For 16 crystals of four elements, the mean nearest-neighbour distance, band gap, Young's modulus and bulk modulus were calculated with LDA using GPAW 26.7.0, and the results are given below.

```
crystal     structure  mean nearest-neighbour distance (Å)  band gap (eV)  Young's modulus (GPa)  bulk modulus (GPa)
CaTaNO2        P4/mmm                               2.1313           0.26                  321.6               225.9
Ba2ZrTiO6       Fm-3m                               2.1545           2.36                  282.4               185.3
Sr2ZrSnO6       Fm-3m                               2.1838           4.48                  248.4               176.2
LaLuV2O8        I-4m2                               1.7947           2.94                  123.6               141.0
MgZn2CdO4        Pmm2                               1.9670           0.77                   96.4               140.5
Si2GeSnC2        P3m1                               1.9803           0.00                  159.1               125.2
Al2BAs2P        I-4m2                               2.2409           0.62                  140.5                96.6
Al2CuAgS4         I-4                               2.2780           1.71                   80.7                90.4
AlIn2AsP2       I-4m2                               2.4618           0.91                   91.5                73.7
Na2LiY3S6        C2/m                               2.7064           1.95                   85.8                54.4
BaSr3Li4P4       C2/m                               2.7193           0.98                   92.0                50.4
MgZnCd2Te4        I-4                               2.6582           1.21                   44.7                46.8
Al2Si2TeS        P2/m                               2.3738           0.79                   49.7                37.7
Li2GaInTe4        I-4                               2.6403           1.65                   32.2                30.8
CsRbMgSe2       P-4m2                               2.9602           1.35                   28.9                27.8
K2Li2TeS         Imma                               2.7814           2.69                   38.0                26.8
```

The bulk modulus is highest for CaTaNO2 (225.9 GPa) and lowest for K2Li2TeS (26.8 GPa). Crystals with a higher Young's modulus mostly have a higher bulk modulus as well. Compare BaSr3Li4P4 and Al2CuAgS4: the Young's modulus is 92.0 GPa for BaSr3Li4P4 and 80.7 GPa for Al2CuAgS4, while the bulk modulus is 50.4 GPa and 90.4 GPa. So the crystal with the higher Young's modulus here has the lower bulk modulus. Si2GeSnC2 compared with LaLuV2O8 gives a second exception. Its Young's modulus is higher (159.1 GPa against 123.6 GPa), and its bulk modulus is nevertheless lower (125.2 GPa against 141.0 GPa). Averaged over the 5 crystals that contain oxygen, the bulk modulus is 173.8 GPa. For the rest it is 60.1 GPa.